## Table of ionisation energy and electron affinity for films that contain selenium

Here we look at 15 films that contain selenium. Their ionisation energy and electron affinity were calculated in GPAW 26.7.0 with local orbitals with PBE, and the table below shows the results. The crystal structures used here had been relaxed beforehand with PBEsol.

| crystal | crystal structure | film | ionisation energy (eV) | electron affinity (eV) |
|---|---|---|---|---|
| ZrHfSe4(100) | I-4m2 | 5.3 Å | 5.73 | 5.0 |
| OsSbSe(010) | P2_1/c | 12.6 Å | 4.65 | 4.4 |
| InCuSe2(110) | I-42d | 10.2 Å | 4.78 | 4.2 |
| GaCuSeS(010) | Cc | 11.5 Å | 5.01 | 3.9 |
| ZnSe(110) | zinc blende | 11.9 Å | 5.64 | 3.8 |
| GaCuSe2(110) | I-42d | 9.8 Å | 4.92 | 3.8 |
| Cu2GeSe3(100) | Imm2 | 4.0 Å | 4.38 | 3.8 |
| NaBiSe2(11-20) | R3m | 9.8 Å | 5.15 | 3.8 |
| PbSe(001) | rock salt | 15.3 Å | 4.22 | 3.6 |
| Pb3TeSe2(010) | P2_1/m | 8.8 Å | 4.53 | 3.6 |
| Si5Se2O8(001) | – | 9 Å, Se at the surface | 6.13 | 3.5 |
| ZnCdSe2(11-20) | P3m1 | 4.1 Å | 5.91 | 3.3 |
| SnPbSe2(11-20) | R-3m | 4.3 Å | 4.47 | 3.2 |
| Cd2TeSe(11-20) | P3m1 | 4.4 Å | 5.61 | 3.2 |
| NaBiSeS(11-20) | R3m | 8.2 Å | 4.82 | 3.1 |

The electron affinity is largest for ZrHfSe4(100), at 5.0 eV, and smallest for NaBiSeS(11-20), at 3.1 eV. A plot of the electron affinity against the ionisation energy would show the points scattered without a clear trend. Although the ionisation energy of InCuSe2(110) (4.78 eV) is close to that of NaBiSeS(11-20) (4.82 eV), the electron affinity is 4.2 eV for InCuSe2(110) and 3.1 eV for NaBiSeS(11-20).